Listed here are 7 crystals of space group I4mm with their volume per atom, maximum zone-centre phonon frequency without LO shift and minimum direct gap, calculated at the r2SCAN level using the unnamed code. The column of mean atomic masses is derived from the formulas alone.

```
crystal	mean atomic mass (u)	volume per atom (Å³)	max. phonon at Γ, no LO shift (cm⁻¹)	minimum direct gap (eV)
HfTiSn2O6	56	13.7	830.6	2.5
HfTiGe2O6	47	13.2	867.0	3.1
Ca4BiPO	59	24.4	377.9	1.6
GePb3O4	95	19.2	519.1	2.4
KNa2AgO2	37	18.2	535.0	2.6
HfTiPb2O6	74	13.4	816.2	3.1
Rb2SiI5Br	101	39.9	309.1	0.5
```

The maximum zone-centre phonon frequency without LO shift is highest for HfTiGe2O6 and lowest for Rb2SiI5Br, with values of 867.0 cm⁻¹ and 309.1 cm⁻¹. A higher maximum zone-centre phonon frequency without LO shift usually goes with a smaller volume per atom in this table. HfTiSn2O6 does not fit this tendency: its maximum zone-centre phonon frequency without LO shift is higher than that of HfTiPb2O6 (830.6 cm⁻¹ against 816.2 cm⁻¹), yet its volume per atom is larger (13.7 Å³ against 13.4 Å³). The series HfTiGe2O6 867.0 cm⁻¹, HfTiSn2O6 830.6 cm⁻¹, HfTiPb2O6 816.2 cm⁻¹ differs in one element only, taken from successive rows of one group. Along it, the maximum zone-centre phonon frequency without LO shift falls each time.